For 12 crystals of two elements, the density and volume per atom were calculated with SevenNet-0 using SevenNet, and the results are collected in the table below. The mean atomic mass is not a result of the calculations. It follows directly from the chemical formula.

| crystal | structure | mean atomic mass (u) | density (g/cm³) | volume per atom (Å³) |
|---|---|---|---|---|
| CsSi | Cmcm | 80.50 | 3.549 | 37.66 |
| PbBi | WC type | 208.09 | 10.860 | 31.82 |
| SiGe3 | P3m1 | 61.49 | 4.491 | 22.73 |
| Si2Sn | I4/mmm | 58.29 | 4.717 | 20.52 |
| Y2O3 | P6/mmm | 45.16 | 3.958 | 18.95 |
| PtGe2 | Pnnm | 113.45 | 10.260 | 18.36 |
| TaNb | Cmmm | 136.93 | 12.416 | 18.31 |
| Rh2P | antifluorite | 78.93 | 9.103 | 14.40 |
| Co3S4 | Fd-3m | 43.58 | 5.035 | 14.37 |
| SiO2 | P3_221 | 20.03 | 2.487 | 13.37 |
| Co3Pd2 | C2/m | 77.93 | 9.952 | 13.00 |
| AlCo | Cm | 42.96 | 5.857 | 12.18 |

The density ranges from 2.487 g/cm³ for SiO2 to 12.416 g/cm³ for TaNb. There is a general tendency for the mean atomic mass to rise with the density: a higher density mostly goes with a higher mean atomic mass.

AlCo and CsSi go against this tendency. The density is higher for AlCo (5.857 g/cm³) than for CsSi (3.549 g/cm³), whereas the mean atomic mass of AlCo, 42.96 u, is lower than that of CsSi, 80.50 u. CsSi is less dense than AlCo even though its atoms are heavier. The reason is its larger volume per atom, 37.66 Å³ against 12.18 Å³, since density is simply mean atomic mass divided by volume per atom. For the 4 crystals that contain silicon, the mean density comes to 3.811 g/cm³. For all other crystals it is 8.430 g/cm³.